The table lists band gap, ionisation energy and electron affinity for 9 films that contain nitrogen. All values were calculated with PW91 in SIESTA 5.4.2. The structures used here had earlier been relaxed with PBEsol.

| crystal | crystal structure | film | band gap (eV) | ionisation energy (eV) | electron affinity (eV) |
|---|---|---|---|---|---|
| ScN(001) | rock salt | 4.5 Å | 0.457 | 3.08 | 2.620 |
| MgGeN2(100) | Pna2_1 | 8.3 Å | 1.379 | 4.64 | 3.264 |
| B2PN(11-20) | R3m | 7.2 Å | 0.194 | 4.94 | 4.750 |
| AlBN2(11-20) | R3m | 8.5 Å | 2.375 | 5.02 | 2.642 |
| AlGa2P2N(100) | Imm2 | 3.6 Å | 1.125 | 5.09 | 3.967 |
| CdGeN2(11-20) | P3m1 | 4.9 Å | 0.272 | 5.22 | 4.953 |
| GaInN2(010) | Cm | 5.0 Å | 0.678 | 5.26 | 4.580 |
| Ge3N4(0001) | P6_3/m | 4.6 Å | 0.374 | 5.98 | 5.609 |
| BN(10-10) | wurtzite | 11.0 Å | 3.859 | 6.50 | 2.642 |

On the whole, electron affinity runs against band gap: where the band gap is larger, the electron affinity tends to be smaller. The trend does not hold for MgGeN2(100) and ScN(001). Although the band gap of MgGeN2(100) is larger (1.379 eV versus 0.457 eV), its electron affinity is larger (3.264 eV versus 2.620 eV). Another case runs against the tendency. The band gap of Ge3N4(0001) (0.374 eV) is larger than that of B2PN(11-20) (0.194 eV), whereas the electron affinity of Ge3N4(0001) (5.609 eV) is larger than the electron affinity of B2PN(11-20) (4.750 eV). Split by whether they contain germanium, the crystals differ in mean electron affinity: 4.609 eV for those 3, 3.534 eV for the others. Ge3N4(0001) and ScN(001) mark the two ends of the range in electron affinity, with 5.609 eV and 2.620 eV.